For 13 crystals of space group Cm we computed the minimum direct gaps at the LDA level in SIESTA. The results are given in the following table. The mean atomic mass column is derived from the formula alone and is not part of the computed results.

```
crystal     mean atomic mass (u)  minimum direct gap (eV)
W4Se7S                    110.02                     1.24
Al4InSb5                   83.15                     1.10
HfGeSn2N4                  68.07                     1.52
Si3Sn2                     64.33                     0.29
HfSiC2                     57.65                     0.74
Mg5PbSe3S3                 55.15                     2.48
W3MoO12                    52.47                     0.79
Sc2Cd3SnO8                 48.13                     1.19
AlIn3B2N6                  39.76                     0.20
ScAlIn2O6                  39.76                     2.52
Ga4B3P7                    37.72                     0.58
Al4B3P7                    25.51                     0.77
Al3InB2N6                  25.12                     1.10
```

In this table there is no clear relation between the minimum direct gap and the mean atomic mass. If we take only the 4 crystals that contain boron, the mean minimum direct gap is 0.66 eV. For the rest it is 1.32 eV. Of all the crystals listed, ScAlIn2O6 has the largest minimum direct gap at 2.52 eV, while AlIn3B2N6 has the smallest at 0.20 eV.